We calculated the formation energy and mean nearest-neighbour distance of 15 crystals of four elements at the PBEsol level with VASP. The values are listed in the table below. Unlike the other columns, the mean atomic mass is obtained from the formula alone and not from the calculations.

```
crystal	formation energy (eV/atom)	mean atomic mass (u)	mean nearest-neighbour distance (Å)
MnAg2GeTe4 (I-42m)	0.169	106.71	2.8033
Ge3Sn2Te3Se2 (Cm)	-0.203	99.61	2.7675
In4SbAsP2 (Cm)	-0.133	89.74	2.5922
Co4CuPdPt2 (P2/m)	0.060	99.48	2.5754
Ga4InSbP4 (R3m)	-0.248	63.94	2.3992
HfTaSiC (R3m)	-0.606	99.88	2.3306
MgZn4Cd3O8 (R-3m)	-1.393	46.94	2.1793
TaMoCN (R-3m)	-0.520	75.73	2.1522
AlInCd2O5 (P6_3/mmc)	-1.498	49.62	2.1088
TaV2MoC4 (C2/m)	-0.401	53.35	2.0821
GdInFeO4 (I4mm)	-1.991	55.99	2.0701
MgCoHg2O4 (Cm)	-0.906	68.55	2.0154
Nb2GeSnO8 (Cmm2)	-2.175	42.10	1.9965
K2PO3F (Pnma)	-2.476	25.17	1.8633
MgSi2SnN4 (Cm)	-0.812	31.90	1.8336
```

Crystals with a higher formation energy generally also have a larger mean nearest-neighbour distance, although the trend is not without exceptions. A comparison of MgSi2SnN4 and GdInFeO4 runs against this tendency. MgSi2SnN4 has the higher formation energy of the two (-0.812 eV/atom against -1.991 eV/atom), while its mean nearest-neighbour distance (1.8336 Å) is smaller than that of GdInFeO4 (2.0701 Å).

A mean formation energy of -1.740 eV/atom is found for the 6 crystals that contain oxygen, and a mean of -0.299 eV/atom for all others. MnAg2GeTe4 shows the highest formation energy of all entries, 0.169 eV/atom. At the other end of the range lies K2PO3F, with -2.476 eV/atom.